The values in the table are not measured but calculated: effective electron mass, mean nearest-neighbour distance, effective hole mass and density for 11 crystals of four elements, obtained with r2SCAN+D3(BJ) in VASP.

| crystal | electron mass (mₑ) | mean nearest-neighbour distance (Å) | hole mass (mₑ) | density (g/cm³) |
|---|---|---|---|---|
| Mg2Sc2Te2S3 (P-3m1) | 2.13 | 2.5500 | 3.48 | 3.511 |
| FeSn2C6N6 (P-3) | 1.82 | 1.3609 | 2.48 | 3.194 |
| HfPt3Se5S3 (Pm) | 0.50 | 2.4598 | 2.29 | 8.067 |
| CuBiTeCl2 (Cmcm) | 0.38 | 2.7133 | 1.12 | 6.209 |
| GaInSeS2 (Cmc2_1) | 0.21 | 2.3527 | 0.83 | 4.669 |
| GeSn3Se4S4 (P-3m1) | 0.61 | 2.5976 | 0.53 | 5.098 |
| AlGePS (P3m1) | 0.49 | 2.3180 | 0.45 | 3.100 |
| BiSbTeSe2 (Cm) | 0.24 | 2.9103 | 0.41 | 6.848 |
| GaBAsN (Amm2) | 0.58 | 1.6739 | 0.30 | 4.315 |
| Bi4Te4SeS (P2/m) | 0.11 | 3.0315 | 0.20 | 7.470 |
| AlGa4As4P (I-4m2) | 0.10 | 2.4191 | 0.18 | 4.812 |

The highest density in the table is that of HfPt3Se5S3, at 8.067 g/cm³. At the other end stands AlGePS, with 3.100 g/cm³. If we order the crystals by mean nearest-neighbour distance, the density mostly increases along the list as well. A case that runs against it is CuBiTeCl2, whose mean nearest-neighbour distance of 2.7133 Å exceeds the 2.4598 Å of HfPt3Se5S3, while its density of 6.209 g/cm³ is lower than the value for HfPt3Se5S3, 8.067 g/cm³. The 3 crystals that contain bismuth have a mean density of 6.842 g/cm³. The others have a mean of 4.596 g/cm³. With mean nearest-neighbour distances of 2.4598 Å and 2.4191 Å, HfPt3Se5S3 and AlGa4As4P are close in mean nearest-neighbour distance, but their densities (8.067 g/cm³ and 4.812 g/cm³) are not.